**Crystals that contain gold: Fermi velocity and density of states near the Fermi level**

This table contains 6 crystals that contain gold with their Fermi velocity and density of states near the Fermi level, calculated with r2SCAN+rVV10 in VASP 6.6.1. Input structures: relaxed with PBE+D3(BJ).

\begin{tabular}{lrr}
\hline
crystal & mean Fermi velocity (×10⁵ m/s) & DOS within 0.2 eV of the Fermi level (states/eV per atom) \\
\hline
InAuO2 (P3m1) & 1.1 & 0.45 \\
AlAuBrN (R3m) & 3.0 & 0.42 \\
AuSe (wurtzite) & 5.0 & 0.70 \\
AuSe (C2/m) & 5.1 & 0.16 \\
AuSe (NiAs type) & 5.4 & 0.63 \\
AuSe (rock salt) & 11.0 & 0.45 \\
\hline
\end{tabular}

Among the crystals listed, density of states near the Fermi level is highest for AuSe (wurtzite) and lowest for AuSe (C2/m), with 0.70 states/eV per atom and 0.16 states/eV per atom respectively. Across the listed crystals, density of states near the Fermi level and Fermi velocity vary without a clear connection.